# Calculated density of states near the Fermi level and work function for films that contain mercury

For 10 films that contain mercury, the table gives density of states near the Fermi level and work function. Everything in it was computed with r2SCAN in VASP. The crystal structures were relaxed beforehand with a different method, PBE.

| crystal | crystal structure | film | DOS within 0.2 eV of the Fermi level (states/eV per atom) | work function (eV) |
|---|---|---|---|---|
| Mg4Hg2Sn3(111) | – | 12 Å, Hg at the surface | 0.13 | 4.1 |
| NaHg2(10-10) | P6/mmm | 9.0 Å | 0.35 | 3.7 |
| Na3HgPb2(001) | – | 8 Å, Pb at the surface | 0.35 | 3.4 |
| NaHg(001) | Cmcm | 5.3 Å | 0.39 | 2.7 |
| Ag3Hg2Pb5(110) | – | 13 Å, Hg at the surface | 0.49 | 4.1 |
| Lu3AuHg2Sn3(110) | – | 7 Å, Hg at the surface | 0.50 | 4.4 |
| HgPtPb4(100) | I422 | 11.3 Å | 0.51 | 3.9 |
| Li3Hg(110) | Fm-3m | 6.9 Å | 0.51 | 3.4 |
| LaHg(110) | CsCl type | 5.5 Å | 1.34 | 3.0 |
| PrHg2(11-20) | P6/mmm | 5.1 Å | 1.59 | 3.6 |

The highest density of states near the Fermi level here belongs to PrHg2(11-20), at 1.59 states/eV per atom. The lowest density of states near the Fermi level belongs to Mg4Hg2Sn3(111), at 0.13 states/eV per atom. I don't see any clear relation between the work function and the density of states near the Fermi level in this table.